### Computed maximum zone-centre phonon frequency without LO shift and lattice parameter a of crystals of the Cu3Au type

I ran PET-OMat-S calculations in UPET 0.3.1 for 12 crystals of the Cu3Au type, and the table gives the resulting maximum zone-centre phonon frequency without LO shift and lattice parameter a.

```
crystal  max. phonon at Γ, no LO shift (cm⁻¹)  a (Å)
La3Ga                                    98.0   4.94
CaSn3                                   171.4   4.77
Ti3Sn                                   230.9   4.16
ZrZn3                                   209.8   4.07
TiGa3                                   235.0   4.00
TaRh3                                   218.6   3.89
Fe3Sn                                   253.1   3.80
VRu3                                    177.0   3.80
Fe3Sb                                   248.2   3.79
Cu3Au                                   208.0   3.77
Fe3Ge                                   282.9   3.63
Fe3Si                                   340.2   3.57
```

The maximum zone-centre phonon frequency without LO shift ranges from 98.0 cm⁻¹ for La3Ga to 340.2 cm⁻¹ for Fe3Si. As a rule, though not without exceptions, a higher maximum zone-centre phonon frequency without LO shift goes together with a smaller lattice parameter a in this table. Compare Ti3Sn with VRu3. The maximum zone-centre phonon frequency without LO shift is 230.9 cm⁻¹ for Ti3Sn and 177.0 cm⁻¹ for VRu3, so it is higher for Ti3Sn, yet the lattice parameter a of Ti3Sn, 4.16 Å, is larger than the 3.80 Å of VRu3. Of the crystals listed, 4 contain iron. Their mean maximum zone-centre phonon frequency without LO shift is 281.1 cm⁻¹, while the others have a mean of 193.6 cm⁻¹. Going down the group in the series Fe3Si 340.2 cm⁻¹, Fe3Ge 282.9 cm⁻¹, Fe3Sn 253.1 cm⁻¹, the maximum zone-centre phonon frequency without LO shift decreases at every step.